# Computed band gap, mean nearest-neighbour distance and surface energy for a set of films that contain arsenic

We report the band gap, mean nearest-neighbour distance and surface energy of 9 films that contain arsenic, calculated at the PBEsol level with the unnamed code.

```
crystal             crystal structure    film  band gap (eV)  mean nearest-neighbour distance (Å)  surface energy (J/m²)
Ca3Ag3SbAs2(10-10)              P-62m  12.5 Å           0.00                                2.766                   0.99
LaAs2(010)                     P2_1/c   6.8 Å           0.00                                2.647                   0.72
Al2GaInSbAs3(010)                  Cm   8.3 Å           0.94                                2.489                   0.63
GaAs(11-20)                  wurtzite  12.0 Å           1.09                                2.428                   0.61
Al2CuAsSe2(100)                 I-4m2   7.9 Å           0.00                                2.386                   0.59
Zn6As3BrCl2(10-10)               P31m  12.3 Å           0.64                                2.359                   0.13
MgBe2As2(11-20)                 P-3m1  15.1 Å           0.60                                2.343                   0.81
Ni4BiAs3(100)                    Imm2   5.5 Å           0.00                                2.335                   1.06
AlB2AsP2(11-20)                  P3m1  10.0 Å           0.00                                2.053                   0.72
```

For the crystals listed, knowledge of the band gap gives little indication of the mean nearest-neighbour distance. Across the table, the mean nearest-neighbour distance spans from 2.053 Å in AlB2AsP2(11-20) up to 2.766 Å in Ca3Ag3SbAs2(10-10).